### Table of mean nearest-neighbour distance and surface energy for films with (100) faces that contain germanium

Here are 10 films with (100) faces that contain germanium with their mean nearest-neighbour distance and surface energy. Every value comes from a PET-OMAD-S calculation run in UPET.

| crystal | crystal structure | film | mean nearest-neighbour distance (Å) | surface energy (J/m²) |
|---|---|---|---|---|
| WGe2(100) | I4/mmm | 10.0 Å | 2.6464 | 2.13 |
| TiVSi3Ge(100) | C2 | 8.3 Å | 2.4831 | 1.92 |
| WMoSi2Ge2(100) | Cmmm | 9.3 Å | 2.5643 | 1.87 |
| TiTaSi2Ge2(100) | C2 | 8.6 Å | 2.5703 | 1.82 |
| TiNbSi3Ge(100) | C2 | 4.2 Å | 2.5547 | 1.68 |
| TiPtSiGe(100) | Pmn2_1 | 7.2 Å | 2.4786 | 1.61 |
| Pt2SiGe(100) | Pmn2_1 | 7.2 Å | 2.4021 | 1.53 |
| Si3GeC2(100) | I-4m2 | 8.1 Å | 1.9487 | 1.40 |
| GeSnO4(100) | Cmmm | 9.8 Å | 1.9090 | 1.21 |
| Cu2GeSe3(100) | Imm2 | 6.0 Å | 2.3507 | 0.37 |

There is a clear tendency here for a higher surface energy to come with a larger mean nearest-neighbour distance. Not every crystal fits. TiVSi3Ge(100) has a surface energy of 1.92 J/m² and TiTaSi2Ge2(100) one of 1.82 J/m², so the surface energy of TiVSi3Ge(100) is higher. Yet the mean nearest-neighbour distance of TiVSi3Ge(100) is smaller: 2.4831 Å against 2.5703 Å.